**Calculated electron affinity, ionisation energy and band gap of films with (11-20) faces**

The table lists the electron affinity, ionisation energy and band gap of 7 films with (11-20) faces, calculated with PBE in GPAW. The crystal structures come from a prior relaxation with r2SCAN.

| crystal | crystal structure | film | electron affinity (eV) | ionisation energy (eV) | band gap (eV) |
|---|---|---|---|---|---|
| NaCNO(11-20) | R3m | 3.5 Å | 1.5 | 6.54 | 5.01 |
| ZnCdTe2(11-20) | P3m1 | 6.6 Å | 3.4 | 5.43 | 2.00 |
| SiGe(11-20) | P-6m2 | 5.9 Å, H-capped | 3.1 | 5.07 | 1.94 |
| NaYS2(11-20) | R-3m | 9.8 Å | 2.8 | 4.71 | 1.87 |
| HgCdTe2(11-20) | R3m | 9.4 Å | 4.0 | 5.06 | 1.04 |
| Si3Ge(11-20) | R3m | 11.6 Å, H-capped | 3.6 | 4.55 | 0.94 |
| Ba2PCl(11-20) | R-3m | 6.9 Å | 2.3 | 2.87 | 0.55 |

NaCNO(11-20) has the largest band gap in the table, at 5.01 eV, and Ba2PCl(11-20) the smallest, at 0.55 eV. The table shows a tendency for the ionisation energy to increase along with the band gap. NaYS2(11-20) departs from this tendency: its band gap is larger than that of HgCdTe2(11-20) (1.87 eV against 1.04 eV), yet its ionisation energy is lower (4.71 eV against 5.06 eV).